### Maximum gap near the Fermi level and defect formation energy of lithium interstitials

The table below lists the maximum gap near the Fermi level and defect formation energy of 11 lithium interstitials, all calculated with PBE in SIESTA.

```
crystal,crystal structure,defect,max. gap near the Fermi level (eV),defect formation energy (eV)
Si3Sn,P-4m2,"Li interstitial, +1.6% biaxial strain in the (001) plane, cell of 33 atoms",0.35,0.051
Cu2O,Cmme,"Li interstitial, +2.4% biaxial strain in the (110) plane, cell of 25 atoms",0.38,-0.190
WO3,P-42_1m,"Li interstitial, cell of 33 atoms",0.70,-2.464
Zn5CdS6,P3m1,"Li interstitial, cell of 37 atoms",1.39,0.862
LiNbO2,P6_3/mmc,"Li interstitial, +1% biaxial strain in the (0001) plane, cell of 33 atoms",1.59,2.744
Zn2SeS,P-4m2,"Li interstitial, cell of 33 atoms",1.65,0.760
TaNbO5,Pm,"Li interstitial, cell of 29 atoms",1.74,-1.764
Cs2PtCl6,Fm-3m,"Li interstitial, cell of 37 atoms",1.78,-1.420
HfSnO4,Cmmm,"Li interstitial, cell of 25 atoms",2.09,-0.414
ZnS,I-4m2,"Li interstitial, −1.5% biaxial strain in the (001) plane, cell of 33 atoms",2.21,1.085
GaBO3,R-3c,"Li interstitial, cell of 41 atoms",3.55,1.703
```

The table spans maximum gap near the Fermi level values from 0.35 eV for the Li interstitial in Si3Sn up to 3.55 eV for the Li interstitial in GaBO3. For these crystals, defect formation energy and maximum gap near the Fermi level do not follow each other in any clear way. These are neutral defects, and each energy assumes atoms are exchanged with the pure elements.